Crystals of space group C2/m: minimum direct gap, volume per atom, electronic permittivity and effective electron mass

In this exercise we look at 11 crystals of space group C2/m. For each one, the minimum direct gap, volume per atom, electronic permittivity and effective electron mass were calculated with r2SCAN, using the unnamed code.

| crystal | minimum direct gap (eV) | volume per atom (Å³) | electronic relative permittivity | electron mass (mₑ) |
|---|---|---|---|---|
| ThZr2O6 | 5.207 | 14.71 | 4.165 | 1.70 |
| Ba2Cu2O3 | 2.369 | 21.11 | 4.208 | 0.93 |
| Ca2LaTaO6 | 4.154 | 14.29 | 4.116 | 0.81 |
| BaSnP2O8 | 4.920 | 14.20 | 2.782 | 0.63 |
| Na2CO3 | 4.884 | 11.23 | 2.273 | 0.61 |
| Sr4SnPbO8 | 2.699 | 15.51 | 3.934 | 0.52 |
| Y2Si2S7 | 2.307 | 24.47 | 5.434 | 0.44 |
| AlGa2Ag3O6 | 1.535 | 11.64 | 5.476 | 0.40 |
| Al2O3 | 5.856 | 9.36 | 2.973 | 0.39 |
| Mg2SiGeO6 | 4.577 | 8.61 | 3.411 | 0.38 |
| In2Ge2O7 | 2.747 | 12.97 | 3.583 | 0.27 |

- As a rule, a higher electronic permittivity tends to come with a smaller minimum direct gap in this table, though not in every case.
- Compare ThZr2O6 and Mg2SiGeO6. ThZr2O6 has the higher electronic permittivity, 4.165 against 3.411. But its minimum direct gap, 5.207 eV, is larger than the 4.577 eV of Mg2SiGeO6.
- Look at ThZr2O6 next to Ba2Cu2O3: an electronic permittivity of 4.165 against 4.208 is hardly a difference, but a minimum direct gap of 5.207 eV against 2.369 eV clearly is.
- The electronic permittivity ranges from 2.273 for Na2CO3 up to 5.476 for AlGa2Ag3O6.